The table below lists the surface energy and mean nearest-neighbour distance of 13 films that contain iridium, calculated with PET-OMat-S in UPET.

| crystal | crystal structure | film | surface energy (J/m²) | mean nearest-neighbour distance (Å) |
|---|---|---|---|---|
| CsRb3CuIrC4(11-20) | P3m1 | 5.5 Å | 0.12 | 2.116 |
| IrSbTe(100) | Pca2_1 | 9.6 Å | 0.93 | 2.610 |
| IrRuSi4(11-20) | R-3m | 3.8 Å | 1.24 | 2.375 |
| NiIr2Si6(100) | Immm | 7.8 Å | 1.31 | 2.371 |
| Pd3Ir2(001) | Immm | 20.3 Å | 1.63 | 2.698 |
| LaIr2Si2(100) | I4/mmm | 4.1 Å | 1.65 | 2.473 |
| Al3CoPtIr(110) | P4mm | 8.1 Å | 1.67 | 2.521 |
| Al3Rh2Ir(001) | C2/m | 6.3 Å | 1.78 | 2.564 |
| Al2RhIr(110) | P4/mmm | 6.3 Å | 1.83 | 2.567 |
| Ni2CuIr(110) | Pmmm | 4.2 Å | 1.93 | 2.520 |
| Al2CoIr(110) | Heusler | 4.1 Å | 2.03 | 2.549 |
| ZrIr3(111) | Cu3Au type | 4.6 Å | 2.15 | 2.682 |
| NiIrSiGe(010) | Pmc2_1 | 11.8 Å | 2.30 | 2.358 |

In this table, the mean nearest-neighbour distance shows no clear dependence on the surface energy. At the two ends of the range in surface energy are CsRb3CuIrC4(11-20), with 0.12 J/m², and NiIrSiGe(010), with 2.30 J/m².